Volume per atom, density and band gap in crystals that contain thallium, calculated values

Calculated data: volume per atom, density and band gap of 6 crystals that contain thallium. Method: PBE+D3(BJ). Program: VASP.

| crystal | structure | volume per atom (Å³) | density (g/cm³) | band gap (eV) |
|---|---|---|---|---|
| TlF | rock salt | 23.42 | 7.92 | 2.6 |
| TlPt | P6/mmm | 23.47 | 14.13 | 0.0 |
| TlI | CsCl type | 36.94 | 7.45 | 1.6 |
| TlCl | CsCl type | 30.05 | 6.63 | 2.2 |
| AlTlTeO2 | R3m | 16.84 | 7.71 | 0.0 |
| TlBr | rock salt | 38.89 | 6.07 | 2.3 |

There is a tendency here. Crystals with a higher density usually have a smaller volume per atom. An example that breaks the trend is TlPt, whose density of 14.13 g/cm³ is higher than the 7.71 g/cm³ of AlTlTeO2, but whose volume per atom of 23.47 Å³ is larger than the 16.84 Å³ of AlTlTeO2. Density is mean atomic mass over volume per atom. TlPt has the larger volume per atom, but its mean atomic mass of 200 u exceeds the 78 u of AlTlTeO2 by enough to make it denser. For density, the top value is 14.13 g/cm³, for TlPt. The bottom value is 6.07 g/cm³, for TlBr.